Here are the calculated minimum direct gaps for 10 crystals that contain magnesium, obtained with HSEsol in VASP. The crystal structures had been relaxed with PBE before these calculations. The mean atomic masses are taken from the formulas and were not calculated.

| crystal | structure | minimum direct gap (eV) | mean atomic mass (u) |
|---|---|---|---|
| Mg3ZnO4 | Pm-3m | 4.8 | 25.3 |
| Mg3CdO4 | Pm-3m | 4.4 | 31.2 |
| Mg4Si2GeSnN8 | P1 | 4.0 | 28.5 |
| MgZnO2 | R3m | 3.2 | 30.4 |
| MgSiN2 | R3m | 2.6 | 20.1 |
| Mg2HfTiO6 | Fm-3m | 2.4 | 37.1 |
| MgGeN2 | R3m | 1.2 | 31.2 |
| MgHgTeSe | Pmm2 | 1.0 | 107.9 |
| CaMg7Ge4 | P-43m | 0.8 | 41.7 |
| MgSnN2 | R3m | 0.5 | 42.8 |

In most cases, the crystal with the larger minimum direct gap has the lower mean atomic mass. Not every pair follows the tendency. Mg3CdO4 has a larger minimum direct gap than MgSiN2 (4.4 eV against 2.6 eV), yet its mean atomic mass of 31.2 u is higher than the 20.1 u of MgSiN2.